## Calculated electron affinity, ionisation energy and band gap for films with (110) faces

The table lists electron affinity, ionisation energy and band gap for 6 films with (110) faces, calculated with PBEsol+D3(BJ) in PySCF 2.15.1. These calculations start from structures that had already been relaxed with PBEsol.

```
crystal,crystal structure,film,electron affinity (eV),ionisation energy (eV),band gap (eV)
CsCl(110),rock salt,7.3 Å,1.32,5.194,3.9
GeS2(110),I-42d,9.8 Å,4.39,6.316,1.9
InP(110),zinc blende,4.2 Å,3.72,5.431,1.7
InAgS2(110),I-42d,6.2 Å,4.41,5.903,1.5
CdSe(110),zinc blende,12.9 Å,4.57,5.676,1.1
AlP(110),zinc blende,5.8 Å,5.48,5.756,0.3
```

In most pairs, the crystal with the larger electron affinity has the smaller band gap. An exception appears with GeS2(110) (electron affinity 4.39 eV, band gap 1.9 eV) and InP(110) (electron affinity 3.72 eV, band gap 1.7 eV): the crystal with the larger electron affinity, GeS2(110), has the larger band gap. Of all entries, CsCl(110) has the largest band gap (3.9 eV) and AlP(110) the smallest band gap (0.3 eV).